We calculated mean nearest-neighbour distance, density and formation energy for 16 crystals that contain nitrogen. The method was PBEsol. The program was the unnamed code. The results are listed below.

| crystal | mean nearest-neighbour distance (Å) | density (g/cm³) | formation energy (eV/atom) |
|---|---|---|---|
| Al3Si5N9O (Pbcm) | 1.734 | 3.27 | −1.17 |
| GaB3P2N2 (Cm) | 1.674 | 3.64 | −0.22 |
| Al3Ga5N8 (I-4m2) | 1.910 | 5.09 | −0.91 |
| AlGaSbN (P222_1) | 2.137 | 5.29 | −0.11 |
| SiGeSn4N8 (Pm) | 1.893 | 5.53 | −0.02 |
| Ti2CrN3 (C2/m) | 2.060 | 5.87 | −1.45 |
| Ga2InBN4 (P3m1) | 1.817 | 6.08 | −0.23 |
| ScInN2 (C2/m) | 2.252 | 6.57 | −0.90 |
| MnTlCuN2 (P-4m2) | 2.133 | 7.51 | 0.30 |
| Ga2InN3 (P-3m1) | 2.159 | 7.86 | 0.00 |
| Nb2Mo3N5 (P-6m2) | 2.178 | 8.85 | −0.82 |
| Zr3HfN4 (I4/mmm) | 2.258 | 9.02 | −1.92 |
| Hf3TiN4 (Pm-3m) | 2.222 | 12.10 | −1.87 |
| TaWN2 (P3m1) | 1.961 | 13.34 | −0.49 |
| Hf2CN (Pmmn) | 2.259 | 13.43 | −1.51 |
| WMoN (Imma) | 2.101 | 13.62 | −0.34 |

The mean nearest-neighbour distance ranges from 1.674 Å for GaB3P2N2 to 2.259 Å for Hf2CN. A higher density tends to go with a larger mean nearest-neighbour distance. Compare TaWN2 with ScInN2. The density of TaWN2, 13.34 g/cm³, is higher than the 6.57 g/cm³ of ScInN2. The mean nearest-neighbour distance of TaWN2, 1.961 Å, is smaller than the 2.252 Å of ScInN2. This goes against the tendency. WMoN and Nb2Mo3N5 are a further exception. WMoN has the higher density, at 13.62 g/cm³ against 8.85 g/cm³. Its mean nearest-neighbour distance is still smaller, at 2.101 Å against 2.178 Å.